The longitudinal speed of sound, minimum optical phonon frequency, formation energy and Young's modulus given here for 8 crystals of three elements were obtained by calculation, using PBEsol as implemented in Quantum ESPRESSO 7.5.

| crystal | structure | longitudinal speed of sound (km/s) | min. optical phonon at Γ (cm⁻¹) | formation energy (eV/atom) | Young's modulus (GPa) |
|---|---|---|---|---|---|
| SrHfSe3 | cubic perovskite | 4.25 | −69 | −1.4268 | 81 |
| K4CdSb2 | R-3m | 2.79 | 25 | −0.4017 | 16 |
| WPbO4 | I4_1/a | 3.58 | 53 | −1.9358 | 69 |
| TiPtSi | Pnma | 5.80 | 79 | −1.0798 | 270 |
| HfAlAu2 | Heusler | 3.68 | 84 | −0.5452 | 72 |
| CdNi3C | Pm-3m | 5.83 | 126 | −0.0246 | 193 |
| NbAlO4 | C2/c | 8.21 | 163 | −2.8593 | 259 |
| MgAl2O4 | spinel | 9.52 | 253 | −3.0563 | 252 |

MgAl2O4 has the highest longitudinal speed of sound in this set, 9.52 km/s, while K4CdSb2 has the lowest, 2.79 km/s. In most cases, a crystal whose Young's modulus is higher also has a longitudinal speed of sound that is higher, although there are exceptions. Compare TiPtSi with MgAl2O4. Although TiPtSi has the higher Young's modulus (270 GPa, against 252 GPa for MgAl2O4), its longitudinal speed of sound of 5.80 km/s is lower than the 9.52 km/s of MgAl2O4. If the table is split into the 3 crystals that contain aluminium and the rest, the mean longitudinal speed of sound is 7.14 km/s for the first group and 4.45 km/s for the second. Some entries in the phonon frequency column are negative. These stand for imaginary frequencies, and they show that the structure, as given, is not stable.